# Computed volume per atom, longitudinal speed of sound, elastic constant C44 and Debye temperature for crystals that contain scandium

The following table gives the volume per atom, longitudinal speed of sound, elastic constant C44 and Debye temperature of 13 crystals that contain scandium, as calculated with MACE-MPA-0 in MACE 0.3.16.

```
crystal,structure,volume per atom (Å³),longitudinal speed of sound (km/s),C44 (GPa),elastic Debye temperature (K)
Y2ScAlN4,R3m,12.377,8.0,110,647.27
ScAl2Ga5O12,R3,9.894,7.8,82,641.46
MgSc4CdO8,F-43m,12.791,7.2,78,541.99
ScAlBi2O6,P-6m2,14.001,5.2,77,348.31
ScTaSi2O8,I-4,9.739,7.6,66,624.37
Ba2ScBiO6,P4/mmm,15.510,5.4,58,418.10
LaSc2TiO6,R3,12.652,6.4,51,458.73
Sc2TiBiO6,R3,12.745,5.9,49,418.49
RbScHf2O6,P4/mmm,15.201,6.0,43,447.91
ScVMnCo,P4mm,13.562,5.6,38,390.26
ScAl2InS6,R3,19.641,6.2,32,389.71
LuScAl2O6,P3m1,12.061,5.3,24,435.93
Sc3Mn3Sn2,P-6m2,19.374,3.7,21,244.37
```

The volume per atom ranged from 9.739 Å³ for ScTaSi2O8 to 19.641 Å³ for ScAl2InS6. A tendency was apparent for the Debye temperature to be lower in crystals whose volume per atom was larger. This did not hold for MgSc4CdO8 and LuScAl2O6. The volume per atom of MgSc4CdO8, 12.791 Å³, exceeded that of LuScAl2O6, 12.061 Å³, but the Debye temperature of MgSc4CdO8 was higher, at 541.99 K against 435.93 K. Y2ScAlN4 and ScTaSi2O8 also departed from the tendency: the volume per atom of Y2ScAlN4 was larger (12.377 Å³ compared with 9.739 Å³), but its Debye temperature (647.27 K) was higher than the Debye temperature of ScTaSi2O8 (624.37 K). The 9 crystals that contain oxygen had a mean volume per atom of 12.733 Å³, against 16.238 Å³ for the others.